Listed below are the distance to the site's neighbours and change in volume per atom of 14 hydrogen-doped crystals. All values were calculated with MACE-MPA-0 using MACE.

```
crystal    crystal structure                                                              defect  mean distance to neighbours (Å)  change in volume (%)
BaIF                  P4/nmm                                           H-doped, cell of 24 atoms                             2.75                 −1.65
Zr2HfCN2                P3m1                                           H-doped, cell of 24 atoms                             2.35                  0.23
Hf3CN2                  P2/m                                           H-doped, cell of 24 atoms                             2.33                  0.17
Hf4CN3                 Pm-3m                                           H-doped, cell of 32 atoms                             2.32                  0.20
Zr3O                    R-3c                                           H-doped, cell of 32 atoms                             2.31                 −0.31
BaTiO3                   R3m                                           H-doped, cell of 35 atoms                             2.20                  0.12
MgZnO2                    Pm                                           H-doped, cell of 32 atoms                             2.08                  0.92
LiTi2O4                 Imm2                                           H-doped, cell of 35 atoms                             2.08                 −0.03
RuO2                P4_2/mnm                                           H-doped, cell of 24 atoms                             2.00                 −0.56
MnO2                  P4_2nm                                           H-doped, cell of 36 atoms                             1.94                  0.87
Ag2O                P4_2/nnm  H-doped, −1.6% biaxial strain in the (001) plane, cell of 24 atoms                             1.82                 −3.28
Si2N2O                Cmc2_1                                           H-doped, cell of 60 atoms                             1.68                  0.39
SiO2                  P3_221                                           H-doped, cell of 27 atoms                             1.63                 −2.12
Zn4SiSnO8              F-43m                                           H-doped, cell of 56 atoms                             1.51                  1.33
```

The distance to the site's neighbours ranges from 1.51 Å for H-doped Zn4SiSnO8 to 2.75 Å for H-doped BaIF. For these crystals, the distance to the site's neighbours shows no clear dependence on the change in volume per atom. The mean distance to the site's neighbours is 1.61 Å for the 3 crystals that contain silicon and 2.20 Å for all others in the table.